This table gives calculated values of the ionisation energy, minimum direct gap and electron affinity for 10 films with (11-20) faces, with every calculation done in VASP at the LDA level. For the structures, I used geometries that had been relaxed earlier with PBE.

| crystal | crystal structure | film | ionisation energy (eV) | minimum direct gap (eV) | electron affinity (eV) |
|---|---|---|---|---|---|
| Sr2H3I(11-20) | P-3m1 | 10.6 Å | 3.8 | 2.12 | 1.680 |
| CaMg2Bi2(11-20) | P-3m1 | 9.6 Å | 4.4 | 0.60 | 3.774 |
| SiGe(11-20) | P3m1 | 7.9 Å, H-capped | 4.7 | 1.15 | 3.573 |
| LiBC(11-20) | P6_3/mmc | 6.9 Å | 4.7 | 1.03 | 3.703 |
| SiPb(11-20) | wurtzite | 8.8 Å | 4.8 | 0.58 | 4.491 |
| Si2Ge(11-20) | P3m1 | 7.9 Å, H-capped | 4.8 | 1.15 | 3.635 |
| MgZnO2(11-20) | P3m1 | 4.9 Å | 6.0 | 2.13 | 3.912 |
| KCaCO3F(11-20) | P-6m2 | 12.9 Å | 6.0 | 3.85 | 2.190 |
| AlN(11-20) | wurtzite | 9.4 Å | 6.1 | 2.94 | 3.188 |
| ScAlO3(11-20) | R3c | 5.1 Å | 6.8 | 3.75 | 3.038 |

In most cases, the crystals with a higher ionisation energy are also the ones whose minimum direct gap is larger, so the two properties tend to rise together. One exception can be seen when comparing SiPb(11-20) with Sr2H3I(11-20). Although SiPb(11-20) has the higher ionisation energy (4.8 eV against 3.8 eV), its minimum direct gap of 0.58 eV is smaller than that of Sr2H3I(11-20), which is 2.12 eV.